The table lists the band gaps of 15 crystals that contain zinc, calculated with PBE+D3(BJ) in Quantum ESPRESSO 7.5. The geometries used here come from earlier relaxations with r2SCAN. The mean atomic mass is not a calculated result. It follows directly from the formula.

```
crystal     structure  band gap (eV)  mean atomic mass (u)
ZnHg5Te6         P31m          0.000                   153
Na6ZnSn2         C2/m          0.000                    49
ZnSnBiP          Pmm2          0.000                   106
ZnCS3            R-3c          0.549                    35
ZnHgS2             Cm          0.637                    83
Zn2CdHgS4          Cm          0.842                    72
Zn3Cd2HgS6         P1          1.208                    68
Zn2SnO4          Pbam          1.398                    45
CdZnS2          P-4m2          1.419                    60
CdZnS2             Cm          1.549                    60
Mg3Zn5O8           Pm          1.643                    33
MgZnO2            R3m          1.741                    30
ZnS          P4_2/mnm          2.304                    49
ZnF2           rutile          3.567                    34
ZnCO3            R-3c          3.740                    25
```

The mean atomic mass and the band gap tend to move in opposite directions: a higher mean atomic mass usually comes with a smaller band gap. CdZnS2 (P-4m2) and ZnCS3 run counter to this tendency. The mean atomic mass of CdZnS2 (P-4m2) (60 u) exceeds that of ZnCS3 (35 u), whereas the band gap of CdZnS2 (P-4m2) (1.419 eV) is larger than that of ZnCS3 (0.549 eV). Also compare Zn2CdHgS4 with Na6ZnSn2. Although the mean atomic mass of Zn2CdHgS4 is higher (72 u versus 49 u), its band gap is larger (0.842 eV versus 0.000 eV). The mean band gap is 0.466 eV among the 3 crystals that contain tin and 1.600 eV among the rest.